MACE calculations with MACE-MPA-0+D3(BJ) provided the formation energy and density of the 14 crystals of space group R3 that contain oxygen in the table. Unlike the other columns, the mean atomic mass is obtained directly from the formula and not from the calculations.

| crystal | mean atomic mass (u) | formation energy (eV/atom) | density (g/cm³) |
|---|---|---|---|
| Sc2AlGaO6 | 28.26 | −3.17 | 4.5 |
| Li4Ta3NbO12 | 42.78 | −2.87 | 6.7 |
| HfZn2GeO6 | 47.79 | −2.25 | 7.3 |
| YGaIn2O6 | 48.43 | −2.33 | 6.4 |
| Mg2TiGeO6 | 26.51 | −2.76 | 4.4 |
| Lu3GaO6 | 69.06 | −3.41 | 9.2 |
| LaLuSc2O6 | 49.98 | −3.78 | 6.4 |
| ScAl2Ga2In3O12 | 38.74 | −2.44 | 6.0 |
| LiNb2AgO6 | 39.66 | −2.29 | 5.6 |
| AlInO3 | 37.96 | −2.39 | 5.8 |
| Ce2SnPbO6 | 70.21 | −2.61 | 7.0 |
| AlGaO3 | 28.94 | −2.66 | 5.2 |
| YSc3O6 | 31.98 | −3.74 | 4.3 |
| ScAlBi2O6 | 58.59 | −2.46 | 7.8 |

The highest and lowest values of the formation energy are those of HfZn2GeO6 (−2.25 eV/atom) and LaLuSc2O6 (−3.78 eV/atom). The formation energy does not vary in any consistent way with the density among these crystals. The mean formation energy is −2.39 eV/atom for the 3 crystals that contain indium and −2.91 eV/atom for the rest.